For 15 crystals of space group F-43m, the density of states near the Fermi level and Fermi velocity have been calculated with PBE, using SIESTA. The results are collected in the table below. All calculations start from structures that had previously been relaxed with PBEsol. The mean atomic mass is given by the composition and is therefore independent of the calculations reported here.

```
crystal,DOS within 0.2 eV of the Fermi level (states/eV per atom),mean atomic mass (u),mean Fermi velocity (×10⁵ m/s)
TaAlWMo,1.04,121.93,3.632
TiAlWMo,1.02,88.66,2.533
CdPtRhBi,0.90,154.84,3.478
LiPtRhBi,0.90,128.48,2.853
NaPtRhBi,0.88,132.49,2.707
Fe2NiSi,0.86,49.62,3.057
AlNiWMo,0.83,91.37,3.087
AgPtRhBi,0.78,153.71,3.589
MnNiRhSn,0.73,83.81,4.140
CaLiAlCu,0.60,34.39,4.229
CaHfZnIr,0.55,119.04,5.464
AlCuWMo,0.54,92.58,5.273
BeFeNiSi,0.49,37.91,2.912
NaInPtPb,0.34,135.02,8.810
CaLiAlHg,0.19,68.65,5.064
```

Where the density of states near the Fermi level is higher, the Fermi velocity is usually lower. One departure from the trend concerns TaAlWMo and BeFeNiSi. With a density of states near the Fermi level of 1.04 states/eV per atom, TaAlWMo lies above BeFeNiSi at 0.49 states/eV per atom, but its Fermi velocity, 3.632 ×10⁵ m/s, is higher than that of BeFeNiSi, 2.912 ×10⁵ m/s. Among all entries, the Fermi velocity is highest for NaInPtPb, with 8.810 ×10⁵ m/s, and lowest for TiAlWMo, with 2.533 ×10⁵ m/s.